In this section we compare 8 point defects in crystals that contain nitrogen. With DD-RSH-CAM in the unnamed code, we calculate their gap between filled and empty levels and maximum atomic spin moment, which the table lists. We first relax all structures with r2SCAN and then carry out the calculations on them.

```
crystal	crystal structure	defect	gap between filled and empty levels (eV)	max. spin moment of an atom (μB)
SrN6	Fddd	Si-doped, cell of 42 atoms	3.17	0.332
GaN	wurtzite	Pt-doped, cell of 36 atoms	2.66	1.324
MgCN2	P6_3/mmc	Sb-doped, cell of 72 atoms	2.65	0.314
AgBC4N4	P-43m	Zn-doped, cell of 40 atoms	2.63	0.736
ZnAlNO	Pmc2_1	As-doped, cell of 32 atoms	1.84	0.346
ZnSiN2	Pna2_1	Sb-doped, cell of 32 atoms	1.59	0.216
BeSiN2	Pna2_1	In-doped, cell of 32 atoms	1.42	0.448
Ge3N4	P6_3/m	Ni-doped, cell of 42 atoms	1.11	2.277
```

For this set of crystals, knowing the gap between filled and empty levels tells us little about the maximum atomic spin moment. The maximum atomic spin moment ranges from 0.216 μB for Sb-doped ZnSiN2 up to 2.277 μB for Ni-doped Ge3N4. Pt-doped GaN and Sb-doped MgCN2 have nearly the same gap between filled and empty levels (2.66 eV and 2.65 eV), but their maximum atomic spin moments differ clearly (1.324 μB and 0.314 μB).